# Debye temperature, formation energy, Young's modulus and longitudinal speed of sound of crystals of space group C222

Here are 9 crystals of space group C222. For each one the table gives the Debye temperature, formation energy, Young's modulus and longitudinal speed of sound. These are calculated values, from PET-MAD-S 1.6 runs in UPET.

| crystal | elastic Debye temperature (K) | formation energy (eV/atom) | Young's modulus (GPa) | longitudinal speed of sound (km/s) |
|---|---|---|---|---|
| TiV2Si6 | 787.5 | -0.471 | 335.14 | 8.8 |
| Ti8SeC2S | 447.7 | -0.587 | 135.33 | 6.4 |
| V2H | 365.6 | -0.176 | 88.44 | 6.0 |
| TiTa2Si6 | 569.6 | -0.491 | 311.32 | 6.6 |
| TiNb2Si6 | 692.4 | -0.535 | 317.03 | 8.1 |
| AuPdPb8 | 103.3 | -0.111 | 27.79 | 2.2 |
| Ta2MoSi6 | 568.9 | -0.429 | 342.09 | 6.7 |
| TaNb2Ge6 | 460.7 | -0.284 | 272.20 | 5.6 |
| Mg2CdHg2Te5 | 140.3 | -0.634 | 29.28 | 3.0 |

The highest Young's modulus belongs to Ta2MoSi6, with 342.09 GPa. The lowest Young's modulus belongs to AuPdPb8, with 27.79 GPa. Here Young's modulus and Debye temperature mostly rise together. A higher Young's modulus usually comes with a higher Debye temperature. Ta2MoSi6 is an exception. Its Young's modulus is higher than that of TiNb2Si6 (342.09 GPa against 317.03 GPa). Yet its Debye temperature is lower: 568.9 K against 692.4 K. The series TiV2Si6 335.14 GPa, TiNb2Si6 317.03 GPa, TiTa2Si6 311.32 GPa changes one element at a time, down a single group. The Young's modulus drops steadily along it. For the 4 crystals that contain silicon, the Young's modulus averages 326.39 GPa. For all the others it averages 110.61 GPa.